## Table of change in volume per atom, substitution energy, distance to the site's neighbours and density of states near the Fermi level for hafnium-doped crystals

We calculated the change in volume per atom, substitution energy, distance to the site's neighbours and density of states near the Fermi level of 11 hafnium-doped crystals with r2SCAN. The calculations were run in the unnamed code, and the results are collected in the table below.

```
crystal   crystal structure                                                               defect  change in volume (%)  substitution energy (eV)  mean distance to neighbours (Å)  DOS within 0.4 eV of the Fermi level (states/eV per atom)
Ti2Pd                I4/mmm                                           Hf-doped, cell of 27 atoms                  1.25                      0.10                           2.9743                                                       0.69
Ti5Se4                 I4/m                                           Hf-doped, cell of 27 atoms                  1.25                      0.31                           2.7318                                                       0.73
Ti4Mo4C5                 Cm                                           Hf-doped, cell of 26 atoms                  1.13                      0.13                           2.2481                                                       0.49
Ti5Nb                P6/mmm                                           Hf-doped, cell of 36 atoms                  0.92                      0.08                           3.0295                                                       1.14
Nb3Si                 Pm-3n                                           Hf-doped, cell of 32 atoms                  0.66                      0.38                           2.9927                                                       1.02
Nb3Pt                 Pm-3n                                           Hf-doped, cell of 32 atoms                  0.52                     −0.41                           3.0264                                                       1.01
Ti                     Cmmm  Hf-doped, +3% biaxial strain in the (10-10) plane, cell of 36 atoms                  0.45                     −0.08                           3.0445                                                       1.03
Zr6In2Co              P-62m                                           Hf-doped, cell of 27 atoms                 −0.23                      0.18                           3.2146                                                       1.06
ZrNb3C4                R-3m                                           Hf-doped, cell of 32 atoms                 −0.27                     −0.14                           2.3001                                                       0.32
Pa3Sb4                I-43d                                           Hf-doped, cell of 28 atoms                 −1.07                      0.70                           3.0908                                                       2.08
YC2                  I4/mmm                                           Hf-doped, cell of 24 atoms                 −3.12                      1.20                           2.5118                                                       0.25
```

Of the crystals listed, Hf-doped Pa3Sb4 has the highest density of states near the Fermi level, at 2.08 states/eV per atom, and Hf-doped YC2 has the lowest density of states near the Fermi level, at 0.25 states/eV per atom. As a rule, crystals with a higher density of states near the Fermi level also have a larger distance to the site's neighbours, though the tendency is not strict.

Hf-doped Ti4Mo4C5 and Hf-doped YC2 show an exception. The density of states near the Fermi level is higher for Hf-doped Ti4Mo4C5 (0.49 states/eV per atom, against 0.25 states/eV per atom for Hf-doped YC2), yet the distance to the site's neighbours of Hf-doped Ti4Mo4C5 is smaller: 2.2481 Å against 2.5118 Å. Averaged over the 3 crystals that contain carbon, the density of states near the Fermi level is 0.35 states/eV per atom, compared with 1.09 states/eV per atom for the rest. All defects considered here carry no charge. Their energies refer to atoms exchanged with the pure elements.